## Computed formation energy, volume per atom and density of crystals of space group Amm2

For 12 crystals of space group Amm2 we calculated the formation energy, volume per atom and density with PBEsol in GPAW 26.7.0, and the table collects the results. The mean atomic mass is just the formula's atomic masses averaged, so it is not an output of the calculations.

| crystal | mean atomic mass (u) | formation energy (eV/atom) | volume per atom (Å³) | density (g/cm³) |
|---|---|---|---|---|
| Nb3Ag2TeS6 | 67.9 | −0.9327 | 18.8 | 5.979 |
| Al5Ru | 39.3 | −0.2090 | 15.0 | 4.355 |
| BaSrPb2HF7 | 64.4 | −2.7249 | 17.3 | 6.201 |
| HgSn3Te3Se | 127.3 | −0.2525 | 29.6 | 7.142 |
| GeSnPb6 | 179.3 | 0.0998 | 29.4 | 10.133 |
| AlGa3Sb4 | 90.4 | −0.1282 | 28.7 | 5.233 |
| Al11In | 34.3 | 0.0505 | 17.1 | 3.334 |
| YTaPt2 | 165.0 | −0.7481 | 18.7 | 14.620 |
| Hf3CoRu2B3 | 92.1 | −0.7397 | 12.4 | 12.364 |
| AlGa7Ag4 | 78.9 | −0.0144 | 18.9 | 6.938 |
| Ti3Co2PtSi2Ge | 65.0 | −0.8343 | 13.6 | 7.968 |
| AgGaS2 | 60.4 | −0.3902 | 21.6 | 4.641 |

If you sort by mean atomic mass, the density tends to climb along with it. It is a tendency, not a strict rule. One pair that breaks the pattern is AlGa3Sb4 and Ti3Co2PtSi2Ge. The mean atomic mass of AlGa3Sb4 is 90.4 u and that of Ti3Co2PtSi2Ge is 65.0 u, yet the density of AlGa3Sb4, 5.233 g/cm³, is lower than the 7.968 g/cm³ of Ti3Co2PtSi2Ge.

You might expect AlGa3Sb4 to be denser than Ti3Co2PtSi2Ge, given its heavier atoms. But they take up more room, 28.7 Å³ per atom compared with 13.6 Å³, and since density is mean atomic mass over volume per atom, this decides it. Averaged over the 4 crystals that contain aluminium, the density is 4.965 g/cm³. Over the remaining crystals it is 8.631 g/cm³.